Calculated Drude plasma energy, lattice parameter a, density of states near the Fermi level and product of resistivity and mean free path for crystals of the Cu3Au type

Here we compare 10 crystals of the Cu3Au type. We calculate their Drude plasma energy, lattice parameter a, density of states near the Fermi level and product of resistivity and mean free path with PBEsol, using GPAW 26.7.0.

```
crystal  Drude plasma energy (eV)   a (Å)  DOS within 0.2 eV of the Fermi level (states/eV per atom)  resistivity × mean free path (×10⁻¹⁶ Ω m²)
LuPt3                        4.92  4.0292                                                        0.7                                      10.241
CoCu3                        5.39  3.5519                                                        1.0                                       8.590
TaRh3                        5.57  3.8550                                                        0.5                                       9.753
NbRh3                        5.65  3.8522                                                        0.6                                       9.368
LuAl3                        6.11  4.1512                                                        0.3                                      12.446
CuPt3                        6.54  3.8464                                                        0.8                                       6.786
AgPt3                        6.61  3.9415                                                        0.9                                       6.726
LuIn3                        6.68  4.5104                                                        0.4                                      10.582
NiW3                         6.98  3.8618                                                        0.8                                       6.323
RuW3                         8.25  3.9354                                                        1.0                                       4.953
```

Where the product of resistivity and mean free path is larger, the density of states near the Fermi level tends to be lower. CoCu3 and NiW3 break the tendency. The product of resistivity and mean free path is larger for CoCu3 (8.590 ×10⁻¹⁶ Ω m², against 6.323 ×10⁻¹⁶ Ω m²), while the density of states near the Fermi level is higher for CoCu3 (1.0 states/eV per atom, against 0.8 states/eV per atom). On average, the density of states near the Fermi level is 0.5 states/eV per atom for the 3 crystals that contain lutetium and 0.8 states/eV per atom for the others.